### Computed minimum direct gaps for crystals that contain indium

Using optB86b-vdW in VASP 6.6.1, minimum direct gaps were calculated for 10 crystals that contain indium, and the table gives the results. All structures come from an earlier relaxation with PBEsol, a different method. Unlike the other columns, the mean atomic mass comes from the formula, not from the calculations.

```
crystal,structure,mean atomic mass (u),minimum direct gap (eV)
YAlInN3,P2_1,45,2.243
GaInO3,R-3,47,1.994
AlInS3,R3c,48,1.794
Al2GaInN4,R3m,37,1.084
Ga3InN4,Cm,48,1.035
Al2InAs3,P3m1,66,0.818
Al2InSb3,P3m1,89,0.549
ScIn3C3,P6_3/mmc,61,0.434
LuIn3C3,P6_3/mmc,79,0.300
Ga2In4As3P3,Cm,76,0.181
```

YAlInN3 shows the largest minimum direct gap here (2.243 eV), Ga2In4As3P3 the smallest (0.181 eV). As a rule, a larger minimum direct gap goes with a lower mean atomic mass in this table.

Compare GaInO3 with Al2GaInN4: GaInO3 has the larger minimum direct gap, 1.994 eV against 1.084 eV, and still its mean atomic mass (47 u) is higher than that of Al2GaInN4 (37 u). The same kind of exception occurs for Al2InSb3 against Ga2In4As3P3. With 0.549 eV, Al2InSb3 has the larger minimum direct gap of the two (0.181 eV for Ga2In4As3P3), while its mean atomic mass of 89 u is higher than the 76 u of Ga2In4As3P3.